For 13 crystals of space group Pm that contain oxygen, band gaps as calculated with PBEsol using VASP. Crystal structures relaxed with PBE before these calculations. The mean atomic mass is not a calculated result. It follows from the formula.

```
crystal	band gap (eV)	mean atomic mass (u)
Mg3Cu5O8	0.000	32.4
Si2GeSnO8	1.960	31.3
Ta2NbBiO10	0.000	58.8
Ta3NbO10	2.759	56.8
Mg3Cd5O8	0.542	47.7
Mg3Hg5O8	0.000	75.2
Zn5Hg3O8	0.000	66.0
Cr3TeO8	0.000	34.3
TaVO5	0.736	44.6
HfWO5	0.593	63.2
WSnO5	0.512	54.6
Cr3WO8	0.000	39.0
Mg3Zn5O8	1.423	33.0
```

No clear link between band gap and mean atomic mass appears here. With one element replaced down its group (Mg3Zn5O8 1.423 eV, Mg3Cd5O8 0.542 eV, Mg3Hg5O8 0.000 eV), band gap goes down at each step.